## Table of lattice parameter c, formation energy, volume per atom and band gap, crystals of space group C2/m that contain silver

Calculation setup: HSE06, code unnamed. The table gives lattice parameter c, formation energy, volume per atom and band gap for 7 crystals of space group C2/m that contain silver.

| crystal | c (Å) | formation energy (eV/atom) | volume per atom (Å³) | band gap (eV) |
|---|---|---|---|---|
| La2GaAg3O6 | 6.49 | -1.8388 | 16.651 | 3.22 |
| AlGa2Ag3O6 | 6.39 | -1.5262 | 11.695 | 2.33 |
| LaGa2Ag3O6 | 6.49 | -1.5180 | 14.035 | 2.25 |
| Ba2SrCaAg4Bi4 | 8.56 | -0.7389 | 31.036 | 0.00 |
| Na7Ag2P3 | 8.84 | -0.2496 | 37.069 | 0.98 |
| NiCuAg2Sn4 | 7.29 | -0.0442 | 20.442 | 0.00 |
| TaAg5 | 8.55 | 0.2534 | 17.462 | 0.00 |

Lattice parameter c ranges from 6.39 Å for AlGa2Ag3O6 to 8.84 Å for Na7Ag2P3. In most cases, the crystal with the larger volume per atom also has the larger lattice parameter c. The tendency breaks for NiCuAg2Sn4 and TaAg5. Although the volume per atom of NiCuAg2Sn4 (20.442 Å³) is larger than that of TaAg5 (17.462 Å³), the lattice parameter c of NiCuAg2Sn4 (7.29 Å) is smaller than that of TaAg5 (8.55 Å). Splitting the table, the 3 crystals that contain oxygen average 6.46 Å in lattice parameter c, against 8.31 Å for all others.